Results for crystals that contain silicon, Fermi velocity and density of states near the Fermi level

This log entry collects the Fermi velocity and density of states near the Fermi level of 7 crystals that contain silicon, calculated at the vdW-DF-cx level in SIESTA. Structures were relaxed beforehand with PBEsol.

| crystal | mean Fermi velocity (×10⁵ m/s) | DOS within 0.2 eV of the Fermi level (states/eV per atom) |
|---|---|---|
| SrSi2 (CdI2 type) | 6.301 | 0.23 |
| TaSi (I-4m2) | 6.365 | 0.50 |
| LaSi2 (I4/mmm) | 6.576 | 0.47 |
| TiTaSi2 (P-6m2) | 6.641 | 0.41 |
| SiGe (NiAs type) | 12.021 | 0.34 |
| SiSn (I-4m2) | 12.689 | 0.39 |
| SiGe (I-4m2) | 13.262 | 0.36 |

SiGe (I-4m2) has the highest Fermi velocity of the set, 13.262 ×10⁵ m/s, while the lowest Fermi velocity is that of SrSi2, 6.301 ×10⁵ m/s. Across these crystals, Fermi velocity and density of states near the Fermi level do not follow each other in any evident way.